### Computed interlayer binding energy, mean nearest-neighbour distance and layer spacing across sheets that contain tellurium

Below are 13 sheets that contain tellurium with their interlayer binding energy, mean nearest-neighbour distance and layer spacing. Each value was computed in VASP at the rev-vdW-DF2 level.

```
crystal                                  form  binding energy of the two layers (J/m²)  mean nearest-neighbour distance (Å)  layer spacing (Å)
PtTe                     parallel, Te over Pt                                     0.47                                 2.62               7.21
CoTe2                 turned 180°, Te over Te                                     0.43                                 2.53               6.01
WTeS                       parallel, S over W                                     0.39                                 2.53               6.59
SnSb2Te4              turned 180°, Te over Sb                                     0.34                                 3.08              14.07
GeSb2Te4     turned 180°, Te over a deeper Te                                     0.34                                 2.98              14.10
WTe2            turned 180°, Te over a hollow                                     0.31                                 2.74               7.28
GeBi2Te3Se               parallel, Te over Bi                                     0.30                                 3.00              14.22
Sc2GeTe2Se2           turned 180°, Se over Se                                     0.27                                 2.72              14.11
Ga2TeSe         turned 180°, Se over a hollow                                     0.25                                 2.52               8.16
MoTeSe                turned 180°, Te over Se                                     0.24                                 2.61               7.41
Cr2TeSe2              turned 180°, Te over Se                                     0.23                                 2.58               9.92
GeBiSbTe4                parallel, Te over Te                                     0.19                                 3.00              15.10
GeBi2Te4              turned 180°, Te over Te                                     0.18                                 3.03              15.25
```

The mean nearest-neighbour distance is largest for SnSb2Te4 and smallest for Ga2TeSe. The two values are 3.08 Å and 2.52 Å. In most cases, where the layer spacing is larger, the mean nearest-neighbour distance is larger.

Ga2TeSe goes against this. Its layer spacing is larger than that of PtTe (8.16 Å against 7.21 Å). Yet its mean nearest-neighbour distance is smaller (2.52 Å against 2.62 Å). Likewise, Cr2TeSe2 does not follow the tendency when set against WTe2. Its layer spacing is 9.92 Å, while WTe2 has 7.28 Å. So Cr2TeSe2 has the larger layer spacing. Its mean nearest-neighbour distance of 2.58 Å is still smaller than the 2.74 Å of WTe2.